Listed below are 7 single layers together with their band gap and electron affinity, as calculated with rev-vdW-DF2 using Quantum ESPRESSO. Structural relaxation preceded these calculations and was performed with PBEsol.

```json
[
  {"crystal": "Bi4Sb2S9", "band gap (eV)": 0.757, "electron affinity (eV)": 5.411},
  {"crystal": "Bi4Sb2Te4S5", "band gap (eV)": 0.580, "electron affinity (eV)": 4.998},
  {"crystal": "CdSe", "band gap (eV)": 0.330, "electron affinity (eV)": 4.840},
  {"crystal": "Bi4Sb2Te9", "band gap (eV)": 0.817, "electron affinity (eV)": 4.486},
  {"crystal": "SnSe", "band gap (eV)": 0.718, "electron affinity (eV)": 3.550},
  {"crystal": "GeSe", "band gap (eV)": 0.988, "electron affinity (eV)": 3.495},
  {"crystal": "PbSe", "band gap (eV)": 1.219, "electron affinity (eV)": 3.318}
]
```

The largest electron affinity in the table belongs to Bi4Sb2S9 (5.411 eV), the smallest to PbSe (3.318 eV). The table shows a tendency for the band gap to be smaller in crystals whose electron affinity is larger. One counterexample is Bi4Sb2S9, whose electron affinity of 5.411 eV is larger than that of CdSe (4.840 eV). Its band gap of 0.757 eV is nevertheless larger than the 0.330 eV found for CdSe. The 4 crystals that contain selenium have a mean electron affinity of 3.801 eV, while the others average 4.965 eV.